# Calculated maximum gap near the Fermi level and maximum atomic spin moment of point defects in crystals that contain gallium

For 8 point defects in crystals that contain gallium we calculated the maximum gap near the Fermi level and maximum atomic spin moment with HSEsol, running the unnamed code, and the results are summarised below. The geometries used here come from an earlier relaxation with r2SCAN.

```
crystal       crystal structure                                      defect  max. gap near the Fermi level (eV)  max. spin moment of an atom (μB)
AlGa3O6                      R3                  Zn-doped, cell of 40 atoms                                 4.6                             0.114
Ga3InAs4                  P-43m           As interstitial, cell of 33 atoms                                 0.3                             0.144
Sc2AlGaO6                    R3                  Zn-doped, cell of 40 atoms                                 5.4                             0.154
AlGa7N8                      Cm                  Si-doped, cell of 48 atoms                                 1.2                             0.175
Sc2GaIn2N5                   Cm            N interstitial, cell of 31 atoms                                 1.6                             0.201
Sc3GaO6                     R-3  Sc vacancy (site 2 of 2), cell of 39 atoms                                 3.8                             0.736
Al3GaO6                      Cm  Al vacancy (site 2 of 3), cell of 29 atoms                                 3.0                             0.752
AlGaIn2As2P2               Fmm2                  Fe-doped, cell of 32 atoms                                 0.8                             3.692
```

The maximum atomic spin moment and the maximum gap near the Fermi level do not appear to be related here in any clear way. Fe-doped AlGaIn2As2P2 has the largest maximum atomic spin moment in the table (3.692 μB), and Zn-doped AlGa3O6 the smallest maximum atomic spin moment (0.114 μB).